Table: formation energy, volume per atom and density of crystals of space group Cm that contain nitrogen

Entries: 21 crystals of space group Cm that contain nitrogen. Columns: formation energy, volume per atom and density, as calculated with PBEsol in the unnamed plane-wave code. Unlike the other columns, the mean atomic mass needs no calculation: the formula fixes it.

```
crystal        mean atomic mass (u)  formation energy (eV/atom)  volume per atom (Å³)  density (g/cm³)
Cr2WMo5N8                     54.98                      -0.576                 9.406             9.71
TaVCN                         64.48                      -0.741                 9.873            10.84
WMoN2                         76.95                      -0.507                 9.897            12.91
Hf2Ti3VN6                     52.96                      -1.757                 9.981             8.81
ZrHfTa4Nb6N12                 71.63                      -1.382                10.609            11.21
Ta5VN6                        86.64                      -1.294                10.877            13.23
Sc3AlInN5                     34.67                      -1.387                10.902             5.28
Ta2CN                         96.98                      -0.828                10.933            14.73
TaCrN2                        65.24                      -0.606                10.941             9.90
Ta5WN6                        97.72                      -1.130                11.122            14.59
YSc2AlN4                      32.73                      -1.691                11.374             4.78
Zr4Hf2C3N3                    66.66                      -1.487                12.121             9.13
Zr8C3N5                       52.24                      -1.591                12.155             7.14
Zr2NbCN2                      52.56                      -1.041                12.514             6.97
AlGa3PN3                      38.64                      -0.511                13.090             4.90
Mn2NCl                        39.83                      -0.399                13.354             4.95
NaLi2Sc3N3Cl3                 26.68                      -1.664                14.667             3.02
Y3ScGa2N6                     44.60                      -1.212                14.670             5.05
AlGa2InAsN3                   49.77                      -0.279                16.179             5.11
CuAg2Se2C3SN3                 45.61                       0.320                21.466             3.53
Ga3BSb3N                      74.91                       0.151                21.470             5.79
```

The volume per atom spans 9.406 Å³ (Cr2WMo5N8) to 21.470 Å³ (Ga3BSb3N). In most cases a higher density comes with a smaller volume per atom.

The comparison between Ta2CN and Cr2WMo5N8 breaks the pattern. The density is 14.73 g/cm³ for Ta2CN and 9.71 g/cm³ for Cr2WMo5N8, but the volume per atom of Ta2CN, 10.933 Å³, is larger than the 9.406 Å³ found for Cr2WMo5N8. Although the atoms of Ta2CN take up more room than those of Cr2WMo5N8, their mean mass of 96.98 u against 54.98 u more than makes up for it. Since density is mean atomic mass divided by volume per atom, that is the full reason Ta2CN is denser. Hf2Ti3VN6 and Ta5WN6 give one more exception. Although the density of Ta5WN6 is higher (14.59 g/cm³ compared with 8.81 g/cm³), the volume per atom of Ta5WN6 is larger: 11.122 Å³ compared with 9.981 Å³ for Hf2Ti3VN6. Density equals mean atomic mass over volume per atom. Ta5WN6 has more volume per atom than Hf2Ti3VN6, but its atoms average 97.72 u against 52.96 u, and that is why Ta5WN6 ends up denser. The 4 crystals that contain gallium have a mean volume per atom of 16.352 Å³. The others average 11.894 Å³.